Calculated change in volume per atom, distance to the site's neighbours and maximum gap near the Fermi level for point defects in crystals that contain titanium

We take 14 point defects in crystals that contain titanium and compare their change in volume per atom, distance to the site's neighbours and maximum gap near the Fermi level, calculated with LDA using VASP.

| crystal | crystal structure | defect | change in volume (%) | mean distance to neighbours (Å) | max. gap near the Fermi level (eV) |
|---|---|---|---|---|---|
| TiSi2O6 | C222 | 16.7% F | -3.1 | 1.749 | 2.885 |
| HfTiO4 | P-42_1m | V-doped, cell of 24 atoms | -0.7 | 1.923 | 1.565 |
| KLaTi2O6 | P4/mmm | 8.33% N | 1.1 | 1.927 | 1.227 |
| TiSi3C4 | P3m1 | N-doped, cell of 32 atoms | -0.5 | 1.942 | 1.006 |
| TiSiO4 | Cmmm | Ta-doped, cell of 24 atoms | 1.9 | 1.964 | 1.103 |
| SrTiO3 | cubic perovskite | Sn-doped, cell of 40 atoms | 1.7 | 1.998 | 1.889 |
| Sr2TiMnO6 | Fm-3m | F-doped, cell of 40 atoms | 0.4 | 2.004 | 0.297 |
| TiSiN2O | P2_1 | 16.7% Sc | 1.6 | 2.026 | 2.503 |
| BaTiO3 | cubic perovskite | Sn-doped, cell of 40 atoms | 1.5 | 2.041 | 1.869 |
| TiSnO4 | I-4m2 | Ga-doped, cell of 30 atoms | -1.6 | 2.042 | 2.526 |
| HfTi3O8 | P2/m | 12.5% N | 1.6 | 2.062 | 0.975 |
| HfTiMn2O6 | R3 | Zr-doped, cell of 40 atoms | 0.2 | 2.096 | 0.618 |
| LuScTiGeO6 | R3 | Zr-doped, cell of 40 atoms | -0.4 | 2.126 | 1.665 |
| TiO2 | I4/mmm | 6.25% Cl | 3.9 | 2.236 | 1.371 |

Sorting by change in volume per atom does not put the maximum gap near the Fermi level in any recognisable order.